## Density and volume per atom of crystals of space group P-3m1 from calculation

We calculate the density and volume per atom of 12 crystals of space group P-3m1 with CHGNet 0.3.0, using the chgnet package, and collect the results in the table below. The mean atomic mass is not a result of the calculations. It follows directly from the formula.

| crystal | density (g/cm³) | volume per atom (Å³) | mean atomic mass (u) |
|---|---|---|---|
| AuPdSn2 | 10.1 | 22.13 | 135 |
| Mg2Au3 | 10.4 | 20.51 | 128 |
| Rh3Mo2 | 11.1 | 14.97 | 100 |
| SrZn2Sb2 | 5.5 | 27.95 | 92 |
| Lu2O3 | 10.4 | 12.71 | 80 |
| La2SeO2 | 6.1 | 21.17 | 78 |
| Ba2TiNbS6 | 4.3 | 23.75 | 61 |
| FeCoSi | 7.3 | 10.86 | 48 |
| HfSiO4 | 3.3 | 22.57 | 45 |
| MgBe2As2 | 3.9 | 16.21 | 38 |
| V2CN | 6.1 | 8.78 | 32 |
| MgBe2N2 | 3.0 | 7.74 | 14 |

- In general, a higher density goes with a higher mean atomic mass in this table.
- The tendency breaks for FeCoSi and SrZn2Sb2. With 7.3 g/cm³ against 5.5 g/cm³, the density of FeCoSi is higher, yet its mean atomic mass (48 u) is lower than that of SrZn2Sb2 (92 u).
- SrZn2Sb2 carries the heavier atoms, yet FeCoSi is the denser crystal. This follows from the space each atom takes: 27.95 Å³ in SrZn2Sb2 against 10.86 Å³ in FeCoSi.
- Of all entries, Rh3Mo2 shows the highest density (11.1 g/cm³) and MgBe2N2 the lowest (3.0 g/cm³).